### Crystals that contain chlorine: band gaps

What follows is a table of 15 crystals that contain chlorine. The band gaps in it were calculated at the G0W0@PBE level with VASP 6.6.1. Before these calculations, the structures had been relaxed with a different method, r2SCAN. The mean atomic mass is listed for reference. It is fixed by the composition, not computed.

```
crystal      structure  mean atomic mass (u)  band gap (eV)
Li6BrClO2       P4/mmm                 18.90            6.7
LiCl         NiAs type                 21.20            7.6
KClO3              R3m                 24.51            8.6
Na2ClF          P4/mmm                 25.11            8.7
NaCl         rock salt                 29.22            8.1
CsClO4           F-43m                 38.73            8.7
K2NaAsCl6        Fm-3m                 38.88            4.9
K2PdCl4         P4/mmm                 46.63            3.9
YCl3            P6_3/m                 48.81            6.1
CuCl       zinc blende                 49.50            1.5
TaClO2          P4/mmm                 62.10            2.2
Rb2PbCl6         Fm-3m                 65.65            2.9
AgCl         rock salt                 71.66            2.2
CsYBr2Cl2          R3m                 75.42            6.4
PbClF           P4/nmm                 87.22            4.8
```

There is a general tendency for the band gap to be smaller when the mean atomic mass is higher, but it is a tendency, not a strict rule. For PbClF and CuCl, the mean atomic mass is 87.22 u and 49.50 u, and the band gap is 4.8 eV and 1.5 eV. Here the crystal with the higher mean atomic mass has the larger band gap, against the tendency.